Table of surface energy and mean nearest-neighbour distance for films that contain arsenic

The table lists surface energy and mean nearest-neighbour distance for 11 films that contain arsenic. All values are calculated with MACE-MPA-0 in MACE.

```
crystal          crystal structure    film  surface energy (J/m²)  mean nearest-neighbour distance (Å)
Ti2AlAs(100)                  Imm2   5.1 Å                  1.329                                2.547
La2Al2GaAs(010)               Imm2   4.3 Å                  0.852                                2.727
SrPd2As2(100)               I4/mmm   4.4 Å                  0.665                                2.596
Al2GaAs3(010)                 Imm2  12.2 Å                  0.660                                2.458
Al4GaAs5(010)                   Cm   6.0 Å                  0.639                                2.444
Mg2As2O7(110)                 C2/m   5.2 Å                  0.563                                1.775
GaAlAs2(010)                    Cm   9.9 Å                  0.560                                2.456
In5AsP4(100)                 I-4m2   8.5 Å                  0.531                                2.550
GaIn2As2P(010)                Imm2   8.3 Å                  0.500                                2.531
AlGaAsN(11-20)                P3m1   3.6 Å                  0.282                                1.963
Tl3AsSe3(11-20)                R3m   9.8 Å                  0.194                                2.706
```

The largest mean nearest-neighbour distance belongs to La2Al2GaAs(010) at 2.727 Å, the smallest mean nearest-neighbour distance to Mg2As2O7(110) at 1.775 Å. Surface energy and mean nearest-neighbour distance show no clear relation in this table.